The following table holds outward shift of the neighbours, maximum shift of a host atom and defect formation energy of 19 point defects in crystals that contain phosphorus, as computed with SevenNet-l3i5 in SevenNet.

| crystal | crystal structure | defect | mean outward shift of neighbours (Å) | max. shift of a host atom (Å) | defect formation energy (eV) |
|---|---|---|---|---|---|
| Al2Ga5As5P2 | R3m | Ga vacancy (site 5 of 5), cell of 41 atoms | -0.117 | 0.307 | 2.924 |
| KMgP | P4/nmm | Mg vacancy, cell of 23 atoms | 0.157 | 0.157 | 2.741 |
| Ga5As4P | R3m | As-on-Ga antisite (site 4 of 5), cell of 30 atoms | 0.068 | 0.082 | 1.163 |
| AlP | wurtzite | Al-on-P antisite, cell of 36 atoms | 0.205 | 0.249 | 4.617 |
| AlIn4P5 | R3m | P vacancy (site 3 of 5), cell of 29 atoms | -0.153 | 0.157 | 1.961 |
| Sr3P2 | P-3m1 | Sr vacancy (12-fold site), cell of 29 atoms | -0.142 | 0.476 | -0.369 |
| Al5GaAs5P | P3m1 | P-on-Al antisite (site 2 of 5), cell of 36 atoms | 0.080 | 0.326 | 1.072 |
| Al6SbAsP4 | Cm | P-on-Al antisite (site 2 of 6), cell of 36 atoms | 0.017 | 0.053 | 2.400 |
| CaCo2P2 | I4/mmm | P-on-Co antisite, cell of 25 atoms | 0.115 | 0.121 | 2.080 |
| BPO4 | I-4 | B vacancy, cell of 29 atoms | 0.059 | 0.316 | 11.139 |
| Ga2In6As7P | Pm | As-on-In antisite (site 4 of 6), cell of 32 atoms | -0.095 | 0.210 | 1.311 |
| Al5As3P2 | R3m | As vacancy (site 3 of 3), cell of 39 atoms | -0.346 | 0.595 | 3.664 |
| AlIn2P2N | P3m1 | Al vacancy, cell of 23 atoms | -0.653 | 2.237 | 2.075 |
| Ta2Nb4AsP5 | Cm | P vacancy (site 4 of 5), cell of 35 atoms | 0.007 | 0.087 | 3.309 |
| AlB4PN4 | R3m | N vacancy (site 1 of 4), cell of 39 atoms | 0.055 | 0.145 | 3.064 |
| Al4AsP3 | R3m | Al-on-P antisite (site 2 of 3), cell of 32 atoms | 0.171 | 0.203 | 3.308 |
| Al3AsP2 | P3m1 | As vacancy, cell of 23 atoms | -0.167 | 0.226 | 3.728 |
| ZnSiP2 | I-42d | Zn vacancy, cell of 31 atoms | -0.191 | 0.199 | 1.669 |
| In2AsP | R3m | In-on-P antisite, +3% biaxial strain in the (0001) plane, cell of 28 atoms | 0.177 | 0.196 | 1.315 |

The defect formation energy is highest for the B vacancy in BPO4 (11.139 eV) and lowest for the Sr vacancy in Sr3P2 (-0.369 eV). Comparing the maximum shift of a host atom with the defect formation energy across the table reveals no clear pattern.

Defect energies refer to neutral defects, with atoms exchanged with the pure elements.